The following table gives the calculated formation energy and elastic constant C33 for each of 12 crystals that contain iron. All values were obtained with MACE-MPA-0 in MACE 0.3.16.

| crystal | structure | formation energy (eV/atom) | C33 (GPa) |
|---|---|---|---|
| Fe2Co2N | P4/mmm | −0.0147 | 393 |
| FeCu3Sb2 | P4mm | 0.1238 | 134 |
| Fe2Ni9Pt | P4/mmm | −0.0750 | 304 |
| Fe6AuPt | P4/mmm | 0.0332 | 189 |
| MnFe2Pd | P-6m2 | 0.1104 | 274 |
| InFe2Co4Sb | R-3m | 0.0487 | 327 |
| Al2Fe3Mo3 | R-3m | −0.0834 | 330 |
| FeNi2Ir3Si3 | P3m1 | −0.2372 | 251 |
| Fe3Co2Pt7 | P-4m2 | −0.1906 | 344 |
| LaFe2As2 | I4/mmm | −0.6680 | 128 |
| Al2FeCoAs2 | R-3m | −0.2709 | 115 |
| Fe3Ni6Si2Ge | P-3m1 | −0.1977 | 293 |

The formation energy ranges from −0.6680 eV/atom for LaFe2As2 to 0.1238 eV/atom for FeCu3Sb2. For these crystals, knowing the elastic constant C33 tells us little about the formation energy. It should be borne in mind that calculations of this kind do not show whether all of these crystals can be made. Some of them exist only on paper.